Mean nearest-neighbour distance and energy above the bulk of single layers that contain tellurium

We ran PET-OMat-S+D3(BJ) calculations in UPET 0.3.1 for 13 single layers that contain tellurium, and the table gives their mean nearest-neighbour distance and energy above the bulk.

```
crystal,mean nearest-neighbour distance (Å),energy above the bulk (J/m²)
As2Te3,2.7347,0.5
CuTe2Cl,2.4314,0.5
CrSiTe3,2.5237,0.4
As2Te2S,2.7505,0.4
Bi4AsTe4Cl,3.0145,0.4
MnBi2Te4,2.9736,0.4
Bi2Sb4Te6Se3,2.9840,0.4
GeSbTe3,2.6707,0.4
HgPbTe2,2.8932,0.3
Bi2TeSe2,2.9432,0.3
ZrTe5,2.8926,0.3
Ga3In3Te4Se2,2.6293,0.3
AlTe,2.6063,0.3
```

The largest mean nearest-neighbour distance in the table belongs to Bi4AsTe4Cl, at 3.0145 Å. At the other end is CuTe2Cl, with 2.4314 Å. The energies above the bulk do not follow the mean nearest-neighbour distances in any recognisable pattern.